Each row is one of 6 point defects in crystals that contain lithium. The maximum atomic spin moment and gap between filled and empty levels come from calculations with TASK. The program was VASP. Before these calculations, each crystal structure had been relaxed with r2SCAN.

| crystal | crystal structure | defect | max. spin moment of an atom (μB) | gap between filled and empty levels (eV) |
|---|---|---|---|---|
| LiTaO3 | R3c | Co-doped, cell of 40 atoms | 2.71 | 0.000 |
| Li6PBrO5 | F-43m | P vacancy, cell of 51 atoms | 1.08 | 0.000 |
| LiNbO2 | P6_3/mmc | B-doped, cell of 32 atoms | 0.26 | 0.000 |
| LiO | P6_3/mmc | Fe-doped, cell of 72 atoms | 3.81 | 0.122 |
| Li3TaO4 | I-43m | Mg-doped, cell of 32 atoms | 0.38 | 0.376 |
| Li3AlGa2O6 | C2/m | Ni-doped, cell of 48 atoms | 0.96 | 1.001 |

Do not look for a pattern between gap between filled and empty levels and maximum atomic spin moment here. The table shows none.